Maximum gap near the Fermi level, change in volume per atom, maximum atomic spin moment and distance to the site's neighbours for a set of point defects in crystals that contain gallium

For 10 point defects in crystals that contain gallium, the table shows the maximum gap near the Fermi level, change in volume per atom, maximum atomic spin moment and distance to the site's neighbours. These were obtained from r2SCAN calculations in the unnamed code.

| crystal | crystal structure | defect | max. gap near the Fermi level (eV) | change in volume (%) | max. spin moment of an atom (μB) | mean distance to neighbours (Å) |
|---|---|---|---|---|---|---|
| AlGaAg2S4 | I-4 | Co-doped, cell of 40 atoms | 0.638 | -0.52 | 2.493 | 2.2414 |
| ScAl2GaN4 | Pm | Zr-doped, +3% biaxial strain in the (010) plane, cell of 32 atoms | 2.340 | -0.09 | 0.176 | 2.1219 |
| GaInCu2O4 | P-3m1 | Pt-doped, cell of 32 atoms | 0.420 | 0.32 | 0.202 | 1.9972 |
| GaN | zinc blende | 12.5% Cr | 0.834 | 0.60 | 2.505 | 1.9530 |
| SrAlGaS4 | P4/nbm | Hg-doped, cell of 28 atoms | 2.620 | 0.64 | 0.137 | 2.5010 |
| Al3GaIn2N6 | P3m1 | C-doped, cell of 36 atoms | 0.854 | 0.99 | 0.399 | 2.0145 |
| GaP | wurtzite | Se-doped, cell of 48 atoms | 0.495 | 1.24 | 0.201 | 2.5859 |
| ScAlGaInO6 | R3 | Pb-doped, cell of 40 atoms | 1.511 | 1.43 | 0.164 | 2.3209 |
| GaInN2 | P-4m2 | 25% Eu, −0.5% biaxial strain in the (001) plane | 0.302 | 2.80 | 5.992 | 2.2339 |
| TaGaO4 | P2/c | P-doped, cell of 24 atoms | 1.397 | 5.95 | 0.144 | 2.1416 |

The maximum atomic spin moment is largest for GaInN2 with 25% Eu, with 5.992 μB. It is smallest for Hg-doped SrAlGaS4, with 0.137 μB. As a tendency, the maximum atomic spin moment is smaller in crystals whose maximum gap near the Fermi level is larger. This does not hold for every pair. Compare GaN with 12.5% Cr with Pt-doped GaInCu2O4. The maximum gap near the Fermi level is larger for GaN with 12.5% Cr (0.834 eV) than for Pt-doped GaInCu2O4 (0.420 eV). Still, the maximum atomic spin moment of GaN with 12.5% Cr is larger, at 2.505 μB against 0.202 μB. Among the crystals, 4 contain nitrogen. Their mean maximum atomic spin moment is 2.268 μB, against 0.557 μB for the rest.